Degree of spin polarisation near the Fermi level, density of states near the Fermi level and net spin moment per atom of crystals of two elements

The table lists the degree of spin polarisation near the Fermi level, density of states near the Fermi level and net spin moment per atom of 6 crystals of two elements, all calculated with mBEEF in VASP 6.6.1. Before these calculations, all structures were relaxed with PBEsol.

| crystal | degree of spin polarisation (%) | DOS within 0.2 eV of the Fermi level (states/eV per atom) | net moment per atom (μB) |
|---|---|---|---|
| Nb2Co7 (C2/m) | 41.58 | 0.991 | 0.9 |
| Al2Ru5 (R-3m) | 5.75 | 0.675 | 0.3 |
| YCo2 (cubic Laves) | 48.16 | 0.740 | 0.6 |
| MnAl (P4/mmm) | 47.20 | 0.488 | 1.3 |
| CoNi (P4/mmm) | 60.19 | 0.629 | 1.3 |
| FeNi (P4/mmm) | 50.87 | 0.590 | 1.7 |

No crystal in the table exceeds FeNi in net spin moment per atom (1.7 μB), and none falls below Al2Ru5 (0.3 μB). On the whole, the degree of spin polarisation near the Fermi level is higher where the net spin moment per atom is larger. A departure from this is found for Nb2Co7 and YCo2. Although the net spin moment per atom of Nb2Co7 is larger (0.9 μB versus 0.6 μB), its degree of spin polarisation near the Fermi level is lower (41.58 % versus 48.16 %).